### Calculated Young's modulus, density, bulk modulus and mean nearest-neighbour distance: crystals of space group R3m

What the table holds is the Young's modulus, density, bulk modulus and mean nearest-neighbour distance of 14 crystals of space group R3m, and every value comes from an LDA calculation run in CP2K.

<table>
<tr><th>crystal</th><th>Young's modulus (GPa)</th><th>density (g/cm³)</th><th>bulk modulus (GPa)</th><th>mean nearest-neighbour distance (Å)</th></tr>
<tr><td>MgSnN2</td><td>163.94</td><td>5.2</td><td>125.90</td><td>2.020</td></tr>
<tr><td>AlBAs2</td><td>156.71</td><td>4.4</td><td>93.06</td><td>2.160</td></tr>
<tr><td>ScZnInO4</td><td>151.54</td><td>5.6</td><td>169.35</td><td>2.011</td></tr>
<tr><td>Al2SbAs</td><td>91.79</td><td>4.1</td><td>63.30</td><td>2.495</td></tr>
<tr><td>Mo2TeSe2S</td><td>90.51</td><td>7.0</td><td>53.90</td><td>2.509</td></tr>
<tr><td>Al3GaBiAs3</td><td>89.38</td><td>5.0</td><td>64.28</td><td>2.468</td></tr>
<tr><td>Ge4Te3Se</td><td>78.98</td><td>6.2</td><td>45.62</td><td>2.707</td></tr>
<tr><td>Bi3SbSe6</td><td>71.85</td><td>7.6</td><td>46.90</td><td>2.869</td></tr>
<tr><td>GeAs2Te3S</td><td>70.69</td><td>6.2</td><td>47.94</td><td>2.740</td></tr>
<tr><td>HgZnTe2</td><td>50.50</td><td>7.1</td><td>49.75</td><td>2.661</td></tr>
<tr><td>Ga2TeSe</td><td>44.59</td><td>5.5</td><td>30.21</td><td>2.481</td></tr>
<tr><td>CdHgSeS</td><td>44.15</td><td>6.7</td><td>60.35</td><td>2.542</td></tr>
<tr><td>Cd4HgTe5</td><td>40.84</td><td>6.4</td><td>45.41</td><td>2.794</td></tr>
<tr><td>RbKIBr</td><td>20.93</td><td>3.6</td><td>16.86</td><td>3.315</td></tr>
</table>

If we look down the Young's modulus column, MgSnN2 has the highest Young's modulus, 163.94 GPa, while RbKIBr has the lowest Young's modulus, 20.93 GPa. Most of the time, the crystal with the higher Young's modulus is also the one with the higher bulk modulus. Take Ge4Te3Se and CdHgSeS, though. The Young's modulus of Ge4Te3Se is higher, 78.98 GPa to 44.15 GPa, but its bulk modulus, at 45.62 GPa, is lower than the 60.35 GPa of CdHgSeS. Split the table into the 3 crystals that contain mercury and the others, and the mean Young's modulus is 45.16 GPa for the first group and 93.72 GPa for the second.